### Computed values of defect formation energy and maximum shift of a host atom, hydrogen interstitials

This table holds the calculated defect formation energy and maximum shift of a host atom of 10 hydrogen interstitials. The calculations were done in MACE at the MACE-MPA-0 level.

```
crystal   crystal structure                                                                   defect  defect formation energy (eV)  max. shift of a host atom (Å)
ZnSnN2                P-6m2                                         H interstitial, cell of 33 atoms                          −0.1                           0.59
Si                 I4_1/amd                                         H interstitial, cell of 33 atoms                           0.7                           0.42
Y2TaNbO8                 C2                                         H interstitial, cell of 25 atoms                           0.4                           0.25
SiSn3C4               P-43m                                         H interstitial, cell of 33 atoms                           0.7                           0.23
CaO                  I4/mmm  H interstitial, +3% biaxial strain in the (001) plane, cell of 33 atoms                           0.8                           0.20
ZrN               rock salt                                         H interstitial, cell of 33 atoms                           0.9                           0.14
ThIrSi3                I4mm  H interstitial, −2% biaxial strain in the (001) plane, cell of 26 atoms                           0.7                           0.11
HfAl                 P4/mmm                                         H interstitial, cell of 33 atoms                           0.1                           0.07
Mo                      bcc                                         H interstitial, cell of 33 atoms                           0.5                           0.06
TaSiC2                 P3m1                                         H interstitial, cell of 33 atoms                           0.3                           0.05
```

There is no clear connection between the defect formation energy and the maximum shift of a host atom of these crystals. The highest defect formation energy in the table belongs to the H interstitial in ZrN, with 0.9 eV, and the lowest to the H interstitial in ZnSnN2, with −0.1 eV.

These are neutral defects. Their energies are calculated for atoms exchanged with the pure elements.